Runs with r2SCAN in the unnamed plane-wave code give the surface energy, ionisation energy and electron affinity of 13 films with (11-20) faces shown below.

| crystal | crystal structure | film | surface energy (J/m²) | ionisation energy (eV) | electron affinity (eV) |
|---|---|---|---|---|---|
| KClO3(11-20) | R3m | 17.1 Å | 0.2 | 6.61 | 0.96 |
| ZnCdTe2(11-20) | P3m1 | 8.8 Å | 0.2 | 5.64 | 3.39 |
| Cs4CdAsP(11-20) | R3m | 15.5 Å | 0.2 | 2.38 | 1.68 |
| InCdSbS(11-20) | R3m | 4.4 Å | 0.3 | 5.56 | 3.29 |
| Zn5Te3S2(11-20) | R3m | 6.1 Å | 0.3 | 5.73 | 3.52 |
| Ga2BiSb(11-20) | R3m | 4.5 Å | 0.4 | 4.77 | 3.78 |
| ZnS(11-20) | wurtzite | 3.8 Å | 0.4 | 6.55 | 2.90 |
| GaAlP2(11-20) | P3m1 | 7.7 Å | 0.9 | 5.94 | 3.81 |
| AlGa4P5(11-20) | R3m | 7.7 Å | 0.9 | 5.69 | 4.14 |
| Al3As2P(11-20) | P3m1 | 6.0 Å | 1.0 | 5.64 | 4.99 |
| YAlO3(11-20) | R-3c | 10.6 Å | 1.5 | 6.79 | 2.03 |
| LiNbO2(11-20) | P6_3/mmc | 5.7 Å | 2.4 | 2.78 | 2.58 |
| Nb3VC2(11-20) | P3m1 | 9.3 Å | 3.1 | 3.31 | 3.29 |

At the top in ionisation energy stands YAlO3(11-20) with 6.79 eV, at the bottom Cs4CdAsP(11-20) with 2.38 eV. In this set, surface energies do not follow ionisation energies in any clear way.